### Films that contain nitrogen, calculated net spin moment per atom and work function

This table holds calculated values of the net spin moment per atom and work function for 6 films that contain nitrogen. All calculations used PBEsol and were run in VASP.

| crystal | crystal structure | film | net moment per atom (μB) | work function (eV) |
|---|---|---|---|---|
| TiCrN2(110) | P4/mmm | 6.2 Å | 0.683 | 3.51 |
| HfTaCrN3(010) | Imm2 | 8.7 Å | 0.284 | 3.08 |
| Ta3V2N5(10-10) | – | 8 Å, V at the surface | 0.208 | 3.87 |
| Nb3MoN4(10-10) | – | 10 Å, Mo at the surface | 0.169 | 3.80 |
| NbVN2(100) | Imm2 | 8.5 Å | 0.159 | 4.11 |
| TiN(11-20) | – | 7 Å, Ti at the surface | 0.103 | 3.90 |

The largest work function belongs to NbVN2(100), at 4.11 eV. The smallest belongs to HfTaCrN3(010), at 3.08 eV. In most cases, the crystal with the larger work function has the smaller net spin moment per atom. An example that does not fit is TiCrN2(110), whose work function (3.51 eV) is larger than that of HfTaCrN3(010) (3.08 eV), although its net spin moment per atom (0.683 μB) is larger than that of HfTaCrN3(010) (0.284 μB).